For 12 crystals of three elements I have computed the volume per atom and minimum direct gap with r2SCAN, using VASP. The results are collected in the table below. The mean atomic mass is derived from the formula of each crystal and not from the calculations.

```
crystal           mean atomic mass (u)  volume per atom (Å³)  minimum direct gap (eV)
Ca2AuP (Heusler)                  77.0                22.682                      0.7
LiTaS3 (R3c)                      56.8                19.125                      1.3
YH2Cl (P6/mmm)                    31.6                16.755                      1.6
AgSbS2 (C2/c)                     73.4                24.180                      1.7
Sr2SO (Pmma)                      55.8                22.076                      1.8
Ge5SnN8 (Pm)                      42.4                13.038                      2.0
SnSiO4 (Pmmm)                     35.1                10.080                      2.6
MgCdS2 (P-4m2)                    50.2                23.952                      2.6
Zr2HfO6 (P-3m1)                   50.8                10.876                      4.2
Ti2GeO6 (C2)                      29.4                16.441                      4.3
Na2ZnBr4 (Pnma)                   61.6                29.456                      4.5
NaScO2 (R-3m)                     25.0                11.677                      5.2
```

Looking down the table, I see that the crystals with a larger volume per atom mostly show a higher mean atomic mass too. I note an exception in YH2Cl and Zr2HfO6. Although YH2Cl has a larger volume per atom (16.755 Å³) than Zr2HfO6 (10.876 Å³), its mean atomic mass of 31.6 u is lower than the 50.8 u found for Zr2HfO6. The largest volume per atom in the table belongs to Na2ZnBr4 and the smallest to SnSiO4.